### Computed surface energy and work function for a set of films that contain indium

The following table summarises calculated surface energy and work function for 21 films that contain indium, obtained with PBE in VASP 6.6.1.

| crystal | crystal structure | film | surface energy (J/m²) | work function (eV) |
|---|---|---|---|---|
| InTe(10-10) | NiAs type | 7.5 Å | 0.21 | 4.611 |
| Al2In(10-10) | CdI2 type | 13.3 Å | 0.26 | 3.948 |
| InTl(110) | Imma | 5.6 Å | 0.26 | 3.834 |
| InSn2(100) | P2_1 | 8.9 Å | 0.30 | 3.853 |
| InCd(010) | Cmmm | 18.9 Å | 0.34 | 3.989 |
| MgIn5(10-10) | P-62m | 15.1 Å | 0.34 | 3.855 |
| NaIn(001) | Fd-3m | 3.7 Å | 0.35 | 2.825 |
| InSn(010) | Cmme | 9.3 Å | 0.35 | 3.917 |
| InCd3(10-10) | R-3m | 3.9 Å | 0.41 | 3.832 |
| ZnIn2(101) | I4/mcm | 8.6 Å | 0.44 | 3.933 |
| In2Ag(101) | I4/mcm | 13.4 Å | 0.44 | 3.991 |
| InAg(100) | C2/m | 7.2 Å | 0.48 | 4.138 |
| Ca2InN(001) | Cmcm | 7.5 Å | 0.59 | 3.122 |
| InCuAgPd(11-20) | P3m1 | 9.1 Å | 0.63 | 4.128 |
| In2Pt(111) | antifluorite | 3.7 Å | 0.65 | 3.828 |
| Li3GaIn(11-20) | R3m | 9.2 Å | 0.66 | 3.797 |
| La6MgIn(010) | Cm | 9.4 Å | 0.79 | 2.793 |
| Lu2Al2InAs(010) | Amm2 | 6.3 Å | 0.85 | 3.980 |
| ScInN2(110) | P4/mmm | 6.9 Å | 0.88 | 3.868 |
| GaInN2(010) | R-3m | 9.5 Å | 1.16 | 4.704 |
| InAlN2(10-10) | R-3m | 4.5 Å | 1.71 | 4.520 |

Among all entries, the largest work function is found for GaInN2(010) and the smallest work function for La6MgIn(010), with values of 4.704 eV and 2.793 eV respectively. Comparing the work function with the surface energy across the table reveals no clear trend. Comparing InTl(110) with ScInN2(110) is instructive here: their work function differs only slightly, 3.834 eV against 3.868 eV, while their surface energy is clearly different, 0.26 J/m² against 0.88 J/m².